### Table of shear modulus and longitudinal speed of sound for crystals that contain strontium

The table below lists shear modulus and longitudinal speed of sound for 6 crystals that contain strontium. All values were calculated with vdW-DF-C09 in SIESTA 5.4.2.

| crystal | structure | shear modulus (GPa) | longitudinal speed of sound (km/s) |
|---|---|---|---|
| SrInSn | P6_3/mmc | 21.7 | 3.378 |
| SrH2 | Pnma | 27.0 | 4.686 |
| Sr2PbO4 | I4/mmm | 54.2 | 5.199 |
| Sr3SiO | Pm-3m | 43.9 | 5.259 |
| SrGa2P2 | P6_3/mmc | 45.4 | 5.389 |
| Sr2SiO4 | I4/mmm | 87.2 | 6.972 |

Crystals with a higher longitudinal speed of sound mostly have a higher shear modulus as well. It is a tendency, not a strict rule. Sr3SiO and Sr2PbO4 go against this. Sr3SiO has the higher longitudinal speed of sound, 5.259 km/s against 5.199 km/s. Yet its shear modulus is lower, 43.9 GPa against 54.2 GPa. For longitudinal speed of sound, Sr2SiO4 is at the top with 6.972 km/s. SrInSn is at the bottom with 3.378 km/s.